### Calculated mean nearest-neighbour distance and density for crystals that contain lithium

The mean nearest-neighbour distance and density of 12 crystals that contain lithium were computed in SevenNet at the SevenNet-0 level and are listed here. Unlike the other columns, the mean atomic mass follows directly from the formula.

```
crystal      structure  mean nearest-neighbour distance (Å)  mean atomic mass (u)  density (g/cm³)
NaLiZn3Te4       P-43m                                 2.73                 81.83              4.8
Li4Te6CO         P-62m                                 2.47                 68.45              4.7
NaLiTa2O6          R32                                 2.04                 48.78              7.0
Li2TaNbP2F2      P-6m2                                 2.25                 48.46              5.9
Li4Zn4AsP3       P-43m                                 2.51                 38.09              3.9
Li2Fe3TeO8      P6_3mc                                 1.98                 31.21              4.7
Li2PdO2           Immm                                 1.99                 30.46              4.7
LiScS2            P3m1                                 2.44                 29.00              2.4
Li2VGaO4          P2/m                                 2.06                 24.82              4.4
LiMnO2            Pmmn                                 1.99                 23.47              4.0
LiAlO2            P3m1                                 1.79                 16.48              2.6
LiHS              Ama2                                 1.73                 13.34              1.4
```

Where the mean nearest-neighbour distance is larger, the mean atomic mass is usually higher too. LiScS2 and NaLiTa2O6 run against this tendency: LiScS2 has the larger mean nearest-neighbour distance (2.44 Å against 2.04 Å), yet its mean atomic mass is lower, 29.00 u against 48.78 u. Li2VGaO4 and Li2Fe3TeO8 form a further exception. The mean nearest-neighbour distance of Li2VGaO4, 2.06 Å, is larger than the 1.98 Å of Li2Fe3TeO8, but its mean atomic mass, 24.82 u, is lower than the 31.21 u of Li2Fe3TeO8. Li4Te6CO and LiScS2 have nearly the same mean nearest-neighbour distance, 2.47 Å and 2.44 Å, but clearly different mean atomic masses: 68.45 u and 29.00 u.